Given below: mean nearest-neighbour distance, density of states near the Fermi level and density of 11 crystals that contain palladium. All values were calculated with PBEsol, using SIESTA.

```
crystal       structure  mean nearest-neighbour distance (Å)  DOS within 0.2 eV of the Fermi level (states/eV per atom)  density (g/cm³)
LiFePd2O4          C2/m                                 1.88                                                       0.43            6.964
PdF3               R-3c                                 2.01                                                       0.77            5.377
PdO         zinc blende                                 2.08                                                       1.59            7.367
CoNi2PdSi4           Pm                                 2.29                                                       0.27            6.582
Co3PdSi4             R3                                 2.34                                                       0.42            7.192
PdPt3Si3Ge           Pm                                 2.45                                                       0.25           11.547
FeCo2Pd            P2/m                                 2.55                                                       0.88            9.809
InCuPd             P3m1                                 2.63                                                       0.35           10.145
Mn2PdPt            C2/m                                 2.65                                                       0.79           11.803
Ti2ZnPd          P4/mmm                                 2.69                                                       1.05            7.368
CuPdSn8            C222                                 2.78                                                       0.40            7.788
```

In most cases, the crystal with the larger mean nearest-neighbour distance also has the higher density. Ti2ZnPd and PdPt3Si3Ge go against this. Ti2ZnPd has the larger mean nearest-neighbour distance (2.69 Å against 2.45 Å), yet its density is lower: 7.368 g/cm³ against 11.547 g/cm³. Likewise, CuPdSn8 has a larger mean nearest-neighbour distance than InCuPd (2.78 Å compared with 2.63 Å), whereas its density is lower (7.788 g/cm³ compared with 10.145 g/cm³). The highest density belongs to Mn2PdPt, at 11.803 g/cm³. The lowest belongs to PdF3, at 5.377 g/cm³.